Calculated density, maximum zone-centre phonon frequency without LO shift and band gap across crystals that contain arsenic

Calculations with r2SCAN in VASP supply the density, maximum zone-centre phonon frequency without LO shift and band gap of 15 crystals that contain arsenic, which the following table sets side by side. Unlike the other columns, the mean atomic mass needs no calculation beyond the formula itself.

```
crystal        structure  density (g/cm³)  max. phonon at Γ, no LO shift (cm⁻¹)  band gap (eV)  mean atomic mass (u)
BaBe2As2          I4/mmm              5.1                                 519.3           0.41                    61
AlInBiAs            P3m1              5.9                                 279.2           0.00                   106
GaIn2SbAs2          Imm2              5.5                                 247.6           0.16                    95
CaAuAs          P6_3/mmc              7.7                                 220.7           0.00                   104
In4AsP3            P-4m2              4.9                                 327.3           0.77                    78
MnPtAs      half-Heusler             10.0                                 198.4           0.00                   108
KAs4IO6           P6/mmm              4.1                                 794.9           2.97                    47
AlGa2InAs4         P-4m2              5.0                                 373.1           0.87                    73
NbCd2SbAs4          Pmm2              5.4                                 293.3           0.00                    92
Ga2SbAs           Pmn2_1              5.4                                 257.9           0.32                    84
SnAs           rock salt              6.8                                  82.5           0.00                    97
Al3Bi2As            P3m1              5.5                                 348.1           0.00                    96
BaCu2As2          I4/mmm              6.6                                 195.9           0.00                    83
Al2AsN            P4/mmm              4.4                                 498.9           0.00                    36
CsCd4As3          P4/mmm              6.0                                 184.6           0.63                   101
```

Between SnAs, at 82.5 cm⁻¹, and KAs4IO6, at 794.9 cm⁻¹, lie the maximum zone-centre phonon frequencies without LO shift of all the other crystals. Where the maximum zone-centre phonon frequency without LO shift is higher, the density tends to be lower. With a maximum zone-centre phonon frequency without LO shift of 220.7 cm⁻¹, CaAuAs outranks CsCd4As3 at 184.6 cm⁻¹. Its density, however, comes out higher: 7.7 g/cm³ for CaAuAs against 6.0 g/cm³ for CsCd4As3.